For 12 films with (10-10) faces, the mean nearest-neighbour distance and surface energy were calculated with EAM in LAMMPS, and the table gathers the results.

| crystal | crystal structure | film | mean nearest-neighbour distance (Å) | surface energy (J/m²) |
|---|---|---|---|---|
| Al2Ni(10-10) | P-3m1 | 12.0 Å | 2.43 | 1.3 |
| TaCo2(10-10) | P6_3/mmc | 12.4 Å | 2.47 | 2.3 |
| Ni2Pd(10-10) | CdI2 type | 11.4 Å | 2.49 | 1.7 |
| AlCu(10-10) | R-3m | 7.1 Å | 2.51 | 1.4 |
| Al3Cu(10-10) | P-3m1 | 7.3 Å | 2.57 | 0.9 |
| Ru(10-10) | hcp | 4.7 Å | 2.65 | 2.9 |
| AuPd(10-10) | R-3m | 4.9 Å | 2.66 | 1.3 |
| WMo2(10-10) | CdI2 type | 15.4 Å | 2.70 | 2.6 |
| W2Mo(10-10) | CdI2 type | 15.4 Å | 2.70 | 3.0 |
| TaW2(10-10) | P-3m1 | 7.9 Å | 2.71 | 2.8 |
| ZrAl2(10-10) | P6_3/mmc | 9.2 Å | 2.78 | 1.2 |
| Mg5Pb(10-10) | P-62m | 14.5 Å | 3.19 | 0.5 |

The largest mean nearest-neighbour distance in the table belongs to Mg5Pb(10-10), at 3.19 Å, and the smallest mean nearest-neighbour distance to Al2Ni(10-10), at 2.43 Å. No clear link between mean nearest-neighbour distance and surface energy emerges from these rows. Ru(10-10) and AuPd(10-10) have nearly the same mean nearest-neighbour distance, 2.65 Å and 2.66 Å, yet their surface energies differ clearly: 2.9 J/m² against 1.3 J/m².